# Computed change in volume per atom and distance to the site's neighbours across nitrogen-doped crystals

The calculations used rVV10 in the unnamed code and cover 16 nitrogen-doped crystals. For each, the table gives the change in volume per atom and distance to the site's neighbours.

\begin{tabular}{lrrrr}
\hline
crystal & crystal structure & defect & change in volume (\%) & mean distance to neighbours (Å) \\
\hline
ZrHfTiS6 & P3m1 & N-doped, cell of 36 atoms & -1.897 & 2.08 \\
HgO & Pnma & N-doped, cell of 32 atoms & 0.296 & 2.08 \\
GeSnO2 & P4/nmm & N-doped, cell of 32 atoms & -0.989 & 2.05 \\
PdSeS & P2\_1/c & N-doped, cell of 24 atoms & -2.764 & 2.02 \\
MoTeSe & P-6m2 & N-doped, cell of 24 atoms & -1.470 & 2.03 \\
WMoSe2S2 & Pm & N-doped, cell of 24 atoms & -1.054 & 2.02 \\
C & R-3m & N-doped, cell of 64 atoms & -0.065 & 1.42 \\
Ge2SeS & Pmn2\_1 & N-doped, cell of 32 atoms & -1.282 & 1.96 \\
W2Mo2TeS7 & P3m1 & N-doped, cell of 36 atoms & -1.001 & 2.03 \\
NbSnSeS3 & Cm & N-doped, cell of 36 atoms & -1.594 & 1.84 \\
WMoSe4 & P-6m2 & N-doped, cell of 24 atoms & -1.363 & 2.01 \\
W2Se3S & P3m1 & N-doped, cell of 24 atoms & -1.137 & 2.03 \\
NbS2 & CdI2 type & N-doped, cell of 27 atoms & -0.149 & 2.02 \\
CrO3 & Ama2 & N-doped, cell of 32 atoms & 0.833 & 1.78 \\
TaSe2 & P6\_3/mmc & N-doped, cell of 24 atoms & -1.617 & 2.04 \\
Mo2TeSeS2 & P3m1 & N-doped, cell of 36 atoms & -1.047 & 2.01 \\
\hline
\end{tabular}

No consistent trend connects the distance to the site's neighbours with the change in volume per atom in this table. The largest change in volume per atom in the table belongs to N-doped CrO3, at 0.833 %, and the smallest change in volume per atom to N-doped PdSeS, at -2.764 %. For the 3 crystals that contain oxygen, the mean change in volume per atom is 0.047 %. The remaining crystals average -1.265 %. N-doped PdSeS and N-doped W2Se3S have nearly the same distance to the site's neighbours, 2.02 Å and 2.03 Å, but their change in volume per atom differs clearly, -2.764 % against -1.137 %.